Maximum gap near the Fermi level and maximum atomic spin moment in a set of point defects in crystals that contain strontium

The maximum gap near the Fermi level and maximum atomic spin moment shown for the following 15 point defects in crystals that contain strontium were obtained by calculation, with r2SCAN as the method and GPAW as the code.

| crystal | crystal structure | defect | max. gap near the Fermi level (eV) | max. spin moment of an atom (μB) |
|---|---|---|---|---|
| SrF2 | fluorite | Ag-doped, cell of 24 atoms | 4.78 | 0.63 |
| SrCl2 | fluorite | Ag-doped, cell of 24 atoms | 4.47 | 0.24 |
| SrClF | P4/nmm | Te-doped, cell of 24 atoms | 4.39 | 0.34 |
| CsSrCl3 | Cmcm | Cl vacancy (4-fold site), cell of 29 atoms | 4.35 | 0.03 |
| Sr2SnS4 | Ama2 | Sr vacancy (8-fold site), cell of 27 atoms | 2.78 | 0.15 |
| SrTiO3 | cubic perovskite | Sr vacancy, cell of 34 atoms | 2.21 | 0.08 |
| Sr3AsBr3 | Pm-3m | Br-on-As antisite, cell of 28 atoms | 2.15 | 0.00 |
| SrCaOsH6 | F-43m | Re-doped, cell of 36 atoms | 2.06 | 0.77 |
| Sr3P2O8 | R-3m | 12.5% F | 1.87 | 0.28 |
| Sr3Te2Se | P-6m2 | Se vacancy, cell of 23 atoms | 1.69 | 0.00 |
| SrAu2O4 | I4_1/a | Rb-doped, cell of 28 atoms | 1.63 | 0.06 |
| Sr2FeH6 | Fm-3m | Fe vacancy, cell of 35 atoms | 1.16 | 0.74 |
| Sr2ZnN2 | I4/mmm | Sc-doped, cell of 25 atoms | 0.83 | 0.09 |
| SrCaSi | Pnma | Sr vacancy, cell of 23 atoms | 0.70 | 0.16 |
| SrMg2N2 | P4mm | 25% Cu | 0.33 | 0.37 |

- The maximum atomic spin moment does not follow the maximum gap near the Fermi level in any clear way across this set.
- The 3 crystals that contain chlorine have a mean maximum gap near the Fermi level of 4.40 eV, while the others have a mean of 1.85 eV.
- The maximum gap near the Fermi level is largest for Ag-doped SrF2 and smallest for SrMg2N2 with 25% Cu, with values of 4.78 eV and 0.33 eV.
- Compare Te-doped SrClF (maximum gap near the Fermi level 4.39 eV, maximum atomic spin moment 0.34 μB) with the Cl vacancy in CsSrCl3 (maximum gap near the Fermi level 4.35 eV, maximum atomic spin moment 0.03 μB): the first property is nearly equal, the second is not.